## Crystals of space group R3m: elastic constant C33 and volume per atom

The table lists the elastic constant C33 and volume per atom of 16 crystals of space group R3m. All values were calculated with MACE-MPA-0 in MACE.

```
crystal      C33 (GPa)  volume per atom (Å³)
Ta2NbVC3           337                  11.8
HfNbAl4C5          317                  11.7
Mn2CoNiSb2         197                  17.0
MgZn2Cu2O5         191                  12.2
KLiNb2O6           175                  13.4
Ga5As2P3           144                  21.9
Al4Ag3             142                  16.8
MgRh4O8            135                  12.3
Al3Ga2SbAs4        127                  24.5
CoAgSO             125                  13.5
GaIn6P7            123                  25.9
AlGa4In3As8        111                  26.0
Fe2SbAsO6           99                  14.1
BePbS2              91                  22.5
Zn3GaAu3Sb          78                  19.0
Ge4Te3S             33                  26.7
```

The elastic constant C33 tends to be lower in crystals whose volume per atom is larger. For Mn2CoNiSb2 and MgRh4O8 the order is not as expected. Mn2CoNiSb2 has a larger volume per atom (17.0 Å³ against 12.3 Å³) and a higher elastic constant C33 (197 GPa against 135 GPa).